# Point defects in crystals that contain tin: calculated change in volume per atom and distance to the site's neighbours

The following table gives calculated values of change in volume per atom and distance to the site's neighbours for 13 point defects in crystals that contain tin. The calculations were carried out in VASP at the PBE level.

| crystal | crystal structure | defect | change in volume (%) | mean distance to neighbours (Å) |
|---|---|---|---|---|
| Si3GeSn2N8 | Imm2 | Al-doped, cell of 28 atoms | 1.489 | 1.960 |
| ZnCdSnO4 | Pmc2_1 | 12.5% N | 1.709 | 2.170 |
| Si5Sn | P3m1 | B-doped, cell of 24 atoms | -4.119 | 2.188 |
| SnC | P3m1 | 20% N | 1.344 | 2.214 |
| Ge2Sn | P-3m1 | B-doped, cell of 24 atoms | -4.097 | 2.228 |
| Sn3N4 | Fd-3m | 6.25% O | 1.672 | 2.270 |
| Ge3Sn3N8 | P-6 | 6.25% Si | 5.196 | 2.376 |
| Si3Sn | P-4m2 | In-doped, cell of 32 atoms | -0.064 | 2.572 |
| ZnSnAs2 | R3m | 7.14% Se | 1.066 | 2.611 |
| SiGeSn2 | Pmm2 | 25% As | -3.059 | 2.652 |
| Sn2TeS3 | Ima2 | Cl-doped, cell of 24 atoms | 1.686 | 2.889 |
| SnPbSeS | Pmm2 | 25% Ga | -4.109 | 2.949 |
| Sn3Te2S | P-3m1 | In-doped, cell of 24 atoms | -0.293 | 3.196 |

Of all the crystals listed, Ge3Sn3N8 with 6.25% Si shows the largest change in volume per atom (5.196 %) and B-doped Si5Sn the smallest (-4.119 %). Sorting the crystals by distance to the site's neighbours does not bring their change in volume per atom into any recognizable order. Splitting the table into the 3 crystals that contain nitrogen and the rest, we obtain mean change in volume per atom values of 2.786 % and -0.994 %, respectively. A close match in distance to the site's neighbours between ZnSnAs2 with 7.14% Se and SiGeSn2 with 25% As, 2.611 Å compared with 2.652 Å, does not carry over to the change in volume per atom, which is 1.066 % for the former and -3.059 % for the latter.